# Electron affinity, mean nearest-neighbour distance, surface energy and ionisation energy computed for films that contain antimony

We used VASP 6.6.1 with r2SCAN to calculate the electron affinity, mean nearest-neighbour distance, surface energy and ionisation energy of 16 films that contain antimony, and the table summarizes what came out.

\begin{tabular}{lrrrrrr}
\hline
crystal & crystal structure & film & electron affinity (eV) & mean nearest-neighbour distance (Å) & surface energy (J/m²) & ionisation energy (eV) \\
\hline
Na3Sb(110) & Fm-3m & 8.0 Å & 3.25 & 3.0813 & 0.468 & 3.632 \\
SrCuSb(11-20) & P6\_3/mmc & 6.7 Å & 3.30 & 2.7533 & 0.881 & 3.926 \\
Al5SbAs2P2(010) & Imm2 & 4.0 Å & 3.49 & 2.3632 & 0.678 & 5.122 \\
In5Sb3P2(100) & Imm2 & 4.4 Å & 3.59 & 2.5919 & 0.414 & 5.224 \\
AlIn2Sb3(100) & I-4m2 & 4.6 Å & 3.75 & 2.7172 & 0.422 & 5.075 \\
Ga2SbP(11-20) & P3m1 & 4.1 Å & 3.79 & 2.3677 & 0.420 & 5.542 \\
AlGa4Sb5(100) & Imm2 & 4.3 Å & 3.82 & 2.6071 & 0.482 & 5.094 \\
GaIn2Sb2As(11-20) & P3m1 & 8.8 Å & 3.88 & 2.6453 & 0.463 & 4.868 \\
CdSiSbN(11-20) & P3m1 & 9.8 Å & 3.92 & 2.0298 & 0.396 & 4.896 \\
Al2GaSb3(11-20) & P3m1 & 8.7 Å & 4.02 & 2.6543 & 0.613 & 4.990 \\
AlSb(110) & zinc blende & 13.2 Å & 4.13 & 2.6630 & 0.654 & 5.078 \\
GaIn2Sb3(100) & Imm2 & 6.8 Å & 4.40 & 2.7226 & 0.494 & 4.797 \\
Ga2SbAs(11-20) & P3m1 & 6.2 Å & 4.54 & 2.4880 & 0.528 & 5.240 \\
InAuSb2(11-20) & P3m1 & 6.4 Å & 4.67 & 2.6835 & 0.252 & 4.793 \\
Ga5Sb2As2P(11-20) & R3m & 6.2 Å & 4.69 & 2.4744 & 0.628 & 5.149 \\
Al3Ga2Sb5(11-20) & R3m & 6.5 Å & 4.75 & 2.6591 & 0.643 & 5.006 \\
\hline
\end{tabular}

- Na3Sb(110) stands out with the largest mean nearest-neighbour distance, 3.0813 Å, whereas the smallest value, 2.0298 Å, is found for CdSiSbN(11-20).
- The ionisation energy and the mean nearest-neighbour distance broadly move in opposite directions: a higher ionisation energy usually comes with a smaller mean nearest-neighbour distance.
- In5Sb3P2(100) and CdSiSbN(11-20) go against this tendency: with an ionisation energy of 5.224 eV, In5Sb3P2(100) exceeds CdSiSbN(11-20) (4.896 eV) in this respect, yet its mean nearest-neighbour distance, 2.5919 Å, is larger than that of CdSiSbN(11-20), 2.0298 Å.
- A further case is AlIn2Sb3(100) compared with GaIn2Sb2As(11-20): the ionisation energy of AlIn2Sb3(100) is higher (5.075 eV against 4.868 eV), and still its mean nearest-neighbour distance of 2.7172 Å is larger than the 2.6453 Å found for GaIn2Sb2As(11-20).
- GaIn2Sb2As(11-20) and CdSiSbN(11-20) have nearly the same ionisation energy (4.868 eV and 4.896 eV), yet their mean nearest-neighbour distance differs clearly, 2.6453 Å against 2.0298 Å.